The following values of elastic constant C11 and band gap were obtained from PW91 calculations in SIESTA for 9 crystals that contain aluminium. Unlike the other columns, the mean atomic mass is not calculated but taken from the formula.

| crystal | structure | mean atomic mass (u) | C11 (GPa) | band gap (eV) |
|---|---|---|---|---|
| AlInO3 | R3m | 37.96 | 278 | 1.898 |
| AlIn2SbP2 | I-4m2 | 73.39 | 105 | 0.284 |
| Al2NiRu | P4/mmm | 53.43 | 293 | 0.000 |
| AlIn2SbAs2 | I-4m2 | 88.04 | 89 | 0.000 |
| Al2NiRh | P4/mmm | 53.89 | 250 | 0.000 |
| Al3P2N | I-4m2 | 26.15 | 190 | 0.834 |
| LuAlIn2 | P4/mmm | 107.90 | 103 | 0.000 |
| Al3As2N | I-4m2 | 40.80 | 167 | 0.217 |
| LuZnAlPd | F-43m | 93.44 | 131 | 0.000 |

In most cases, the crystals with a higher mean atomic mass are those with a lower elastic constant C11. The tendency does not hold for every pair. For Al2NiRu, the mean atomic mass is higher than for Al3P2N (53.43 u and 26.15 u), but the elastic constant C11 is higher (293 GPa and 190 GPa). The tendency is also not followed by Al2NiRh relative to Al3As2N. At 53.89 u, the mean atomic mass of Al2NiRh is higher than that of Al3As2N (40.80 u), whereas the elastic constant C11 of Al2NiRh, at 250 GPa, is higher than that of Al3As2N, at 167 GPa. Among these crystals, the elastic constant C11 of Al2NiRu is the highest, at 293 GPa. That of AlIn2SbAs2 is the lowest, at 89 GPa.